**Crystals of space group Cm: density and mean nearest-neighbour distance**

For 16 crystals of space group Cm, the density and mean nearest-neighbour distance listed here were obtained from calculations with PET-MAD-S 1.6+D3(BJ), carried out in UPET. Unlike the other columns, the mean atomic mass requires no calculation, being fixed by the formula.

```
crystal,density (g/cm³),mean nearest-neighbour distance (Å),mean atomic mass (u)
GaInN2,6.658,2.01,53.1
Y3Sc2GaN6,5.435,2.15,42.5
Si2SeS3,2.508,2.16,38.6
In4N3Cl3,4.941,2.21,60.8
Al2Ga2InP5,3.656,2.37,46.3
GaInS3,4.423,2.39,56.1
GaCuBr2Cl2,4.464,2.40,60.7
Ga3TeSe2,5.179,2.48,82.5
WMo3Se7S,7.184,2.49,88.0
Hf2Se3S,7.059,2.60,104.3
In3SbSe4S2,5.553,2.64,84.6
ZrSn3Se7S,5.558,2.66,86.0
Bi2Sb2Te3S3,6.409,2.81,114.0
Bi3SbTe3S3,6.762,2.81,122.8
SbAsTe2Se,6.164,2.85,106.2
BiSb3Te4S2,6.281,2.88,114.9
```

Crystals with a higher mean atomic mass tend, on the whole, to have a larger mean nearest-neighbour distance as well. An exception is found in GaInN2 and Si2SeS3. The mean atomic mass of GaInN2 is higher (53.1 u against 38.6 u), but its mean nearest-neighbour distance, at 2.01 Å, is smaller than that of Si2SeS3, at 2.16 Å.